Computed mean nearest-neighbour distance and surface energy for films that contain zinc

Using the unnamed code, I obtained the mean nearest-neighbour distance and surface energy of 10 films that contain zinc at the r2SCAN level. These calculated values are listed in the table.

| crystal | crystal structure | film | mean nearest-neighbour distance (Å) | surface energy (J/m²) |
|---|---|---|---|---|
| Mg2ZnCdO4(010) | Amm2 | 8.0 Å | 1.92 | 3.0 |
| TiZnO3(10-11) | R-3 | 16.7 Å | 1.88 | 1.3 |
| InGaZnO4(11-20) | R3m | 8.4 Å | 1.94 | 1.2 |
| MgZn2P2(11-20) | P-3m1 | 7.8 Å | 2.43 | 0.9 |
| ZnAlPS(11-20) | R3m | 17.2 Å | 2.31 | 0.8 |
| Zn3Hg2S5(11-20) | R3m | 5.9 Å | 2.33 | 0.4 |
| ZnCd2Se2S(100) | I-4m2 | 4.2 Å | 2.42 | 0.3 |
| Mg2Zn2HgSe5(100) | I-4m2 | 4.1 Å | 2.44 | 0.3 |
| ZnHg4S5(11-20) | R3m | 8.3 Å | 2.43 | 0.2 |
| Mg2Zn4Te3S3(010) | Cm | 12.4 Å | 2.40 | 0.2 |

Of the crystals in the table, Mg2Zn2HgSe5(100) has the largest mean nearest-neighbour distance, 2.44 Å, and TiZnO3(10-11) has the smallest, 1.88 Å. As a rule, though not without exception, a crystal with a larger mean nearest-neighbour distance has a lower surface energy here. The trend breaks down for MgZn2P2(11-20) relative to Mg2Zn4Te3S3(010). Its mean nearest-neighbour distance is larger, at 2.43 Å against 2.40 Å, but its surface energy is higher, at 0.9 J/m² against 0.2 J/m². I find a clear difference in surface energy between Mg2ZnCdO4(010) and InGaZnO4(11-20), 3.0 J/m² against 1.2 J/m², even though their mean nearest-neighbour distances are close at 1.92 Å and 1.94 Å.